Calculated elastic constant C33 and bulk modulus of crystals of space group R3m

The table covers 12 crystals of space group R3m. Its columns give the elastic constant C33 and bulk modulus, as calculated with PET-OMAD-S in UPET 0.3.1.

\begin{tabular}{lrr}
\hline
crystal & C33 (GPa) & bulk modulus (GPa) \\
\hline
Si4GeC5 & 502.66 & 206.1 \\
Sc4In3N7 & 350.92 & 188.4 \\
ScInN2 & 223.71 & 136.4 \\
YAlN2 & 287.43 & 132.7 \\
Ga5AsP4 & 152.01 & 75.4 \\
In3BAs2P2 & 147.87 & 68.0 \\
ZnGa4As4S & 130.34 & 64.9 \\
In8As4P3N & 112.65 & 60.8 \\
ScAlSb2 & 89.45 & 46.5 \\
Zn2CdHgTe4 & 78.13 & 43.9 \\
Ga2In2Bi2SbAs & 79.05 & 42.2 \\
Hg2AsI & 36.18 & 27.4 \\
\hline
\end{tabular}

The table shows a tendency. The higher the bulk modulus, the higher the elastic constant C33, in most cases. ScInN2 and YAlN2 are an exception. ScInN2 has the higher bulk modulus (136.4 GPa against 132.7 GPa). Yet its elastic constant C33 is lower, at 223.71 GPa against 287.43 GPa. The 6 crystals that contain arsenic have a mean elastic constant C33 of 109.68 GPa. The others have a mean of 255.38 GPa.

The calculations say nothing about whether every crystal here can be made. Some have so far been described only on paper.